### A table of maximum shift of a host atom, defect formation energy and maximum gap near the Fermi level for point defects in crystals that contain arsenic

Here we have 8 point defects in crystals that contain arsenic, and for each one the maximum shift of a host atom, defect formation energy and maximum gap near the Fermi level were calculated with PBEsol, using VASP 6.6.1.

| crystal | crystal structure | defect | max. shift of a host atom (Å) | defect formation energy (eV) | max. gap near the Fermi level (eV) |
|---|---|---|---|---|---|
| GaAlAs2 | Cm | As vacancy (site 1 of 8), cell of 31 atoms | 0.5 | 3.2 | 0.21 |
| Ga8SbAs6P | Pmm2 | Sb-on-As antisite (site 2 of 3), cell of 32 atoms | 0.1 | 0.7 | 0.26 |
| Al4Sb2AsP | R3m | Sb-on-P antisite, cell of 32 atoms | 0.3 | 0.7 | 0.29 |
| Ga5As4P | R3m | P-on-As antisite (site 4 of 4), cell of 30 atoms | 0.1 | -0.2 | 0.64 |
| Al2AsP | R3m | P vacancy, −1% biaxial strain in the (0001) plane, cell of 27 atoms | 0.6 | 4.2 | 0.84 |
| Al3In2As3P2 | R3m | P-on-As antisite (site 2 of 3), cell of 30 atoms | 0.1 | -0.1 | 0.88 |
| Ga3AsP2 | I-4m2 | Ga vacancy (next to 2 As and 2 P), cell of 29 atoms | 0.4 | 3.7 | 1.05 |
| Al5GaAs6 | Pmm2 | H interstitial, cell of 25 atoms | 0.5 | 1.6 | 1.32 |

The maximum shift of a host atom and the defect formation energy go the same way on the whole, in that the larger the one, the higher the other, as a rule rather than without fail. An exception is the H interstitial in Al5GaAs6: its maximum shift of a host atom is larger than that of the Ga vacancy in Ga3AsP2 (0.5 Å against 0.4 Å), yet its defect formation energy is lower (1.6 eV against 3.7 eV). If you split the table, the 5 crystals that contain aluminium come to a mean maximum shift of a host atom of 0.4 Å, and the rest to 0.2 Å.

We treat the defects as neutral, and the energies refer to exchanging atoms with the pure elements.